# Crystals that contain vanadium, calculated densities of states near the Fermi level

For 13 crystals that contain vanadium, GPAW calculations at the PBE level give the densities of states near the Fermi level shown below. Before these calculations, each structure was relaxed with PBEsol. The column of mean atomic mass follows directly from each formula.

| crystal | structure | mean atomic mass (u) | DOS within 0.2 eV of the Fermi level (states/eV per atom) |
|---|---|---|---|
| Ta3V3GaGe | R3 | 105 | 1.493 |
| VW4C5 | P-6m2 | 85 | 0.316 |
| VW2Si3Ge3 | Cm | 80 | 0.328 |
| VPb2SbO6 | Amm2 | 68 | 0.293 |
| NbVNi6 | C2/m | 62 | 0.533 |
| HfVS4 | P-4m2 | 60 | 0.529 |
| TaVS5 | I4mm | 56 | 0.575 |
| VFe | CsCl type | 53 | 1.315 |
| TiV | Pmmn | 49 | 1.366 |
| V2GeO | Cmmm | 48 | 0.719 |
| VMoN2 | P-6m2 | 44 | 0.525 |
| VMoN2 | R-3m | 44 | 0.809 |
| VCoO4 | Cmmm | 29 | 0.496 |

No clear link between mean atomic mass and density of states near the Fermi level appears here. Density of states near the Fermi level ranges from 0.293 states/eV per atom for VPb2SbO6 to 1.493 states/eV per atom for Ta3V3GaGe.